## Density, band gap and volume per atom of crystals that contain antimony

For 11 crystals that contain antimony, the table gives density, band gap and volume per atom. The values come from r2SCAN+D4 calculations run in VASP 6.6.1. The column of mean atomic mass is taken from the formulas alone.

\begin{tabular}{lrrrr}
\hline
crystal & mean atomic mass (u) & density (g/cm³) & band gap (eV) & volume per atom (Å³) \\
\hline
BiSbBr2O2 (Imma) & 87.1 & 7.034 & 1.9 & 20.6 \\
Ga4Sb3P (P-43m) & 84.4 & 5.366 & 0.2 & 26.1 \\
Mg2SbS2 (P6\_3/mmc) & 46.9 & 3.187 & 0.0 & 24.4 \\
AlSb (zinc blende) & 74.4 & 4.221 & 1.5 & 29.3 \\
Al4SbN3 (Cm) & 34.0 & 3.847 & 0.0 & 14.7 \\
B2SbP (P-4m2) & 43.6 & 4.993 & 0.7 & 14.5 \\
GaSb (R-3m) & 95.7 & 5.539 & 0.3 & 28.7 \\
MgSiSb2 (Pna2\_1) & 74.0 & 4.090 & 1.0 & 30.0 \\
Bi3SbTe6 (Pm) & 151.4 & 7.227 & 0.6 & 34.8 \\
Ga4SbP3 (P-43m) & 61.7 & 4.668 & 0.7 & 21.9 \\
GaAlSb2 (P-4m2) & 85.1 & 4.887 & 0.7 & 28.9 \\
\hline
\end{tabular}

- As a rule, the entries with a higher density are also those with a higher mean atomic mass.
- Compare B2SbP with AlSb. B2SbP has the higher density, 4.993 g/cm³ against 4.221 g/cm³, and still its mean atomic mass of 43.6 u is lower than the 74.4 u of AlSb.
- AlSb is the less dense of the two even with heavier atoms. The reason is the room they take, 29.3 Å³ per atom compared with 14.5 Å³ for B2SbP, because density is mass per atom over volume per atom.
- The highest density in the table belongs to Bi3SbTe6, at 7.227 g/cm³, and the lowest to Mg2SbS2, at 3.187 g/cm³.